## Calculated minimum direct gap and formation energy for crystals that contain iodine

The table lists the minimum direct gap and formation energy of 12 crystals that contain iodine, calculated with r2SCAN in GPAW.

```
crystal            minimum direct gap (eV)  formation energy (eV/atom)
Cs2IBr (Heusler)                       4.8                      -2.008
K2IBr (P4/mmm)                         4.7                      -1.946
Sr4IBr7 (Cm)                           4.7                      -2.471
CsTlICl (P4mm)                         3.0                      -1.533
Li2HgI4 (I-4)                          2.5                      -1.097
Cs6S2ICl (P-6m2)                       2.2                      -1.428
Cs2ZrI6 (Fm-3m)                        2.1                      -1.656
Tl2ICl (P4/mmm)                        2.1                      -0.962
Ag2HgI4 (I-4)                          1.6                      -0.482
Ag2HgI4 (P-42m)                        1.5                      -0.482
CsCdIBr2 (P4/mmm)                      1.3                      -1.479
K2SnI4BrCl (I4mm)                      0.8                      -1.277
```

The 3 crystals that contain mercury have a mean formation energy of -0.687 eV/atom, the others a mean of -1.640 eV/atom. The formation energy and the minimum direct gap tend to move in opposite directions: a higher formation energy usually comes with a smaller minimum direct gap. The tendency does not hold for Tl2ICl and CsCdIBr2. Although Tl2ICl has a higher formation energy (-0.962 eV/atom against -1.479 eV/atom), its minimum direct gap of 2.1 eV is larger than the 1.3 eV of CsCdIBr2.